**Point defects in crystals that contain sulfur: gap between filled and empty levels and maximum atomic spin moment**

For each of 8 point defects in crystals that contain sulfur, the table shows the gap between filled and empty levels and maximum atomic spin moment. These figures were computed with vdW-DF-cx, using SIESTA. The structures come from an earlier relaxation with r2SCAN.

| crystal | crystal structure | defect | gap between filled and empty levels (eV) | max. spin moment of an atom (μB) |
|---|---|---|---|---|
| Cu2AgPS4 | I-42m | Mn-doped, cell of 32 atoms | 0.21 | 3.61 |
| CsCrS2 | R-3m | P-doped, cell of 28 atoms | 0.30 | 3.14 |
| KCrS2 | R-3m | Na-doped, cell of 28 atoms | 1.11 | 3.10 |
| Cr2CdS4 | spinel | 12.5% P | 0.00 | 2.86 |
| CrCuS2 | R3m | Cu vacancy, cell of 27 atoms | 0.00 | 2.82 |
| ZnS | P6_3mc | V-doped, cell of 32 atoms | 0.02 | 2.55 |
| RbLaS2 | R-3m | As-doped, cell of 28 atoms | 0.00 | 0.58 |
| MgSc2S4 | spinel | Mg-on-S antisite, cell of 28 atoms | 0.00 | 0.01 |

The maximum atomic spin moment of P-doped CsCrS2 is 3.14 μB, close to the 3.10 μB of Na-doped KCrS2. The gap between filled and empty levels, however, is 0.30 eV for P-doped CsCrS2 and 1.11 eV for Na-doped KCrS2. In most pairs of crystals, the one with the larger maximum atomic spin moment also has the larger gap between filled and empty levels. Mn-doped Cu2AgPS4 and Na-doped KCrS2 go against this. Although Mn-doped Cu2AgPS4 has the larger maximum atomic spin moment of the two (3.61 μB and 3.10 μB), its gap between filled and empty levels of 0.21 eV is smaller than the 1.11 eV of Na-doped KCrS2. Cr2CdS4 with 12.5% P and V-doped ZnS also go against the tendency. Cr2CdS4 with 12.5% P has the larger maximum atomic spin moment (2.86 μB against 2.55 μB), yet its gap between filled and empty levels is smaller than that of V-doped ZnS: 0.00 eV against 0.02 eV.